Using UPET, the distance to the site's neighbours and substitution energy of 16 antimony-doped crystals that contain tellurium were calculated with PET-OMat-S. The results are set out in the table below.

```json
[
  {"crystal": "Zn4TeS3", "crystal structure": "P-43m", "defect": "Sb-doped, cell of 32 atoms", "mean distance to neighbours (Å)": 2.53, "substitution energy (eV)": 1.72},
  {"crystal": "ZnTe", "crystal structure": "zinc blende", "defect": "Sb-doped, cell of 32 atoms", "mean distance to neighbours (Å)": 2.59, "substitution energy (eV)": 1.24},
  {"crystal": "Zn3HgTe2S2", "crystal structure": "P3m1", "defect": "Sb-doped, cell of 48 atoms", "mean distance to neighbours (Å)": 2.62, "substitution energy (eV)": 1.24},
  {"crystal": "GaTe", "crystal structure": "–", "defect": "Sb-doped, sheet, cell of 36 atoms", "mean distance to neighbours (Å)": 2.65, "substitution energy (eV)": 1.02},
  {"crystal": "MgTe", "crystal structure": "wurtzite", "defect": "Sb-doped, cell of 36 atoms", "mean distance to neighbours (Å)": 2.74, "substitution energy (eV)": 1.78},
  {"crystal": "Cd4TeS3", "crystal structure": "P3m1", "defect": "Sb-doped, cell of 32 atoms", "mean distance to neighbours (Å)": 2.74, "substitution energy (eV)": 1.98},
  {"crystal": "MnCd3Te4", "crystal structure": "Pmm2", "defect": "Sb-doped, cell of 32 atoms", "mean distance to neighbours (Å)": 2.75, "substitution energy (eV)": 1.26},
  {"crystal": "MgCdTe2", "crystal structure": "P3m1", "defect": "Sb-doped, cell of 36 atoms", "mean distance to neighbours (Å)": 2.76, "substitution energy (eV)": 1.35},
  {"crystal": "TiVTe4", "crystal structure": "–", "defect": "Sb-doped, sheet, cell of 36 atoms", "mean distance to neighbours (Å)": 2.78, "substitution energy (eV)": 1.07},
  {"crystal": "CdHg4TeSe4", "crystal structure": "Imm2", "defect": "Sb-doped, cell of 30 atoms", "mean distance to neighbours (Å)": 2.81, "substitution energy (eV)": 0.66},
  {"crystal": "RuTe2", "crystal structure": "Pa-3", "defect": "Sb-doped, cell of 24 atoms", "mean distance to neighbours (Å)": 2.98, "substitution energy (eV)": 2.06},
  {"crystal": "Cd5Te4S", "crystal structure": "R3m", "defect": "Sb-doped, cell of 30 atoms", "mean distance to neighbours (Å)": 3.00, "substitution energy (eV)": 1.84},
  {"crystal": "GeBi2Te4", "crystal structure": "–", "defect": "Sb-doped, sheet, cell of 28 atoms", "mean distance to neighbours (Å)": 3.02, "substitution energy (eV)": 0.72},
  {"crystal": "WMoTe4", "crystal structure": "–", "defect": "Sb-doped, sheet, cell of 36 atoms", "mean distance to neighbours (Å)": 3.15, "substitution energy (eV)": 2.12},
  {"crystal": "Bi2Te3", "crystal structure": "–", "defect": "Sb-doped, sheet, cell of 35 atoms", "mean distance to neighbours (Å)": 3.17, "substitution energy (eV)": 1.10},
  {"crystal": "CdPbTeSe", "crystal structure": "R3m", "defect": "Sb-doped, +3% biaxial strain in the (0001) plane, cell of 28 atoms", "mean distance to neighbours (Å)": 3.18, "substitution energy (eV)": 1.22}
]
```

Looking down the column for distance to the site's neighbours, we find the largest value for Sb-doped CdPbTeSe (3.18 Å) and the smallest for Sb-doped Zn4TeS3 (2.53 Å). The substitution energy and the distance to the site's neighbours of these crystals do not appear to be related in any clear way. Among the crystals listed, 3 contain zinc. Their distance to the site's neighbours averages 2.58 Å, compared with 2.90 Å for the others.